## Calculated band gaps of crystals that contain arsenic

In this example, 6 crystals that contain arsenic are compared. Their band gaps were calculated with B1WC, using VASP. For the relaxation of the crystal structures, which was done before these calculations, PBEsol had been used. The mean atomic mass is not calculated in the same way as the other columns. It is obtained from the formula alone.

```
crystal,structure,mean atomic mass (u),band gap (eV)
In3AsP2,Imm2,80.22,1.0
AlGaSbAs,R3m,73.35,1.1
Al3Ga3Sb2As3P,Cm,65.78,1.6
Al3Ga3SbAs3P2,Cm,58.22,1.8
AlGaAsP,R3m,50.65,2.0
Ga3AsP2,Imm2,57.67,2.2
```

A larger band gap mostly goes with a lower mean atomic mass in this table, but not in every case. An exception to this tendency is formed by Ga3AsP2 and AlGaAsP. The band gap of Ga3AsP2 is larger (2.2 eV against 2.0 eV), yet its mean atomic mass (57.67 u) is higher than that of AlGaAsP (50.65 u).